# Computed outward shift of the neighbours, maximum shift of a host atom and maximum gap near the Fermi level for point defects in crystals that contain silicon

Using tblite with GFN1-xTB, the outward shift of the neighbours, maximum shift of a host atom and maximum gap near the Fermi level were calculated for 13 point defects in crystals that contain silicon, and the results are collected below.

```
crystal    crystal structure                                                                                                 defect  mean outward shift of neighbours (Å)  max. shift of a host atom (Å)  max. gap near the Fermi level (eV)
Si2GeN4                   Pm                                                      Si-on-Ge antisite (site 2 of 2), cell of 28 atoms                                 −0.11                           0.11                                 3.8
Si3SnC4                P-43m                                                                    Sn-on-Si antisite, cell of 64 atoms                                  0.20                           0.20                                 2.0
GeSiC2                  P3m1                                                       C-on-Si antisite (site 2 of 2), cell of 32 atoms                                 −0.25                           0.28                                 1.8
Si5SnC6                 P3m1                                                      Sn-on-Si antisite (site 4 of 5), cell of 48 atoms                                  0.18                           0.18                                 1.7
ZrSi4GeN8               C2/m                                                                    Zr-on-Ge antisite, cell of 56 atoms                                  0.00                           0.13                                 1.2
Si4Ge                   R-3m                                                                    Si-on-Ge antisite, cell of 30 atoms                                 −0.05                           0.05                                 0.5
Si2GeSnC4                 Pm                                              C vacancy (next to 1 Ge, 1 Si and 2 Sn), cell of 31 atoms                                 −0.15                           0.27                                 0.5
SiC4                     R3m                                                              C vacancy (site 4 of 8), cell of 39 atoms                                  0.15                           0.21                                 0.5
Si4SnC5                 P3m1                                                              C vacancy (site 2 of 5), cell of 39 atoms                                 −0.17                           0.53                                 0.4
Si3Ge2                   R3m                                                      Si-on-Ge antisite (site 1 of 4), cell of 40 atoms                                 −0.05                           0.05                                 0.3
Si2Ge                     Cm                                                      Si-on-Ge antisite (site 3 of 4), cell of 36 atoms                                 −0.05                           0.07                                 0.3
SiGe                     R3m  Ge-on-Si antisite (next to 1 Ge and 3 Si), +2.4% biaxial strain in the (0001) plane, cell of 32 atoms                                  0.04                           0.04                                 0.2
SiC                     P3m1                                                              C vacancy (site 2 of 3), cell of 23 atoms                                  0.16                           0.16                                 0.2
```

Comparing outward shift of the neighbours with maximum shift of a host atom across the table reveals no clear trend. Among the crystals listed, the Sn-on-Si antisite in Si3SnC4 has the largest outward shift of the neighbours (0.20 Å) and the C-on-Si antisite in GeSiC2 the smallest (−0.25 Å).